The table lists the maximum atomic spin moment and band gap of 7 crystals that contain oxygen, calculated with PBE0 in VASP. Crystal structures come from a prior relaxation with LDA. The mean atomic mass is not a calculated result but follows from the formula.

```
crystal           max. spin moment of an atom (μB)  band gap (eV)  mean atomic mass (u)
Mn2P2O7 (P2_1/c)                              4.60           5.41                    26
Mn2P2O7 (C2/m)                                4.59           5.34                    26
ZrTiMn2O6 (R3)                                4.45           3.30                    34
MnZn6O8 (Fm-3m)                               2.96           4.09                    38
TiMn2SnO6 (R3)                                4.49           3.00                    37
HfTiMn2O6 (R3)                                4.46           3.39                    43
La3GdO6 (P3m1)                                6.85           6.23                    67
```

The maximum atomic spin moment is largest for La3GdO6 (6.85 μB) and smallest for MnZn6O8 (2.96 μB). Maximum atomic spin moment and band gap mostly rise together here. TiMn2SnO6 runs against this: its maximum atomic spin moment is larger than that of MnZn6O8 (4.49 μB against 2.96 μB), but its band gap is smaller (3.00 eV against 4.09 eV).

These results do not establish that each crystal can be made, and some of them exist only on paper.